## Mean nearest-neighbour distance and minimum direct gap computed for a set of crystals of two elements

The table lists mean nearest-neighbour distance and minimum direct gap for 10 crystals of two elements, calculated with PBEsol+SOC in VASP.

```
crystal     structure  mean nearest-neighbour distance (Å)  minimum direct gap (eV)
WN2          P6_3/mmc                                1.626                      1.5
SiC             P-6m2                                1.758                      2.7
SnO2            Fd-3m                                1.914                      1.6
HfO2         P4_2/nmc                                2.056                      4.6
HfO2         fluorite                                2.174                      3.7
SiGe            P-6m2                                2.383                      0.4
ThO2         fluorite                                2.407                      4.4
HfS2         P4_2/nmc                                2.509                      0.6
LiCl        rock salt                                2.534                      6.3
Ca2C     antifluorite                                2.688                      0.2
```

In mean nearest-neighbour distance, the table spans from WN2, at 1.626 Å, up to Ca2C, at 2.688 Å. The minimum direct gap and the mean nearest-neighbour distance vary largely independently of one another across the table.